Volume per atom and minimum direct gap in crystals that contain oxygen, calculated values

The volume per atom and minimum direct gap of 13 crystals that contain oxygen are given below. Each value is a calculated result. The calculations used PBE+D3(BJ) in GPAW 26.7.0.

| crystal | structure | volume per atom (Å³) | minimum direct gap (eV) |
|---|---|---|---|
| MoO3 | Ama2 | 15.42 | 3.2 |
| AlBiO3 | R3c | 11.16 | 3.0 |
| Sb3As5O12 | P1 | 16.43 | 3.4 |
| BaCO3 | R3m | 15.18 | 4.7 |
| ZnO | P4_2/mnm | 12.62 | 0.8 |
| Cd4SiSnO8 | F-43m | 13.00 | 0.6 |
| MgO | wurtzite | 11.87 | 3.5 |
| AlGaO3 | R-3 | 9.38 | 4.0 |
| SnSiO4 | P6_3 | 19.13 | 3.1 |
| Y4TeSeO4 | C2/m | 17.98 | 1.6 |
| MgSnO2 | Pm | 15.78 | 1.7 |
| TaVMo2O11 | R3m | 14.85 | 1.3 |
| Ge2CO2 | I-4m2 | 12.26 | 1.4 |

The minimum direct gap does not follow the volume per atom in any clear way here. Of all crystals here, BaCO3 has the largest minimum direct gap. Its value is 4.7 eV. The smallest minimum direct gap is that of Cd4SiSnO8, at 0.6 eV.